Calculated minimum direct gap and electron affinity for films that contain oxygen

The table below lists the minimum direct gap and electron affinity of 8 films that contain oxygen, all calculated with BLYP in VASP. The crystal structures had been relaxed with r2SCAN before these calculations.

| crystal | crystal structure | film | minimum direct gap (eV) | electron affinity (eV) |
|---|---|---|---|---|
| TaRhO4(110) | I4_1md | 9.5 Å | 0.6 | 5.9 |
| MgZnO2(11-20) | R3m | 4.8 Å | 2.1 | 3.2 |
| AgReO4(001) | I4_1/a | 8.5 Å | 2.1 | 5.1 |
| Nb2O5(010) | Pmmn | 12.9 Å | 2.3 | 4.3 |
| MgTaNbO6(100) | P-42_1m | 9.5 Å | 2.8 | 5.0 |
| YNbO4(001) | P2/c | 10.5 Å | 3.6 | 3.5 |
| Sc2HfGeO7(010) | Cm | 8.8 Å | 3.9 | 2.7 |
| KClO3(010) | P2_1/m | 5.6 Å | 5.7 | 1.2 |

The minimum direct gap is largest for KClO3(010), at 5.7 eV, and smallest for TaRhO4(110), at 0.6 eV. In most cases, the crystal with the larger electron affinity has the smaller minimum direct gap. A counterexample is found in MgTaNbO6(100) and MgZnO2(11-20): 5.0 eV against 3.2 eV in electron affinity, so MgTaNbO6(100) has the larger electron affinity, but 2.8 eV against 2.1 eV in minimum direct gap, so its minimum direct gap is larger.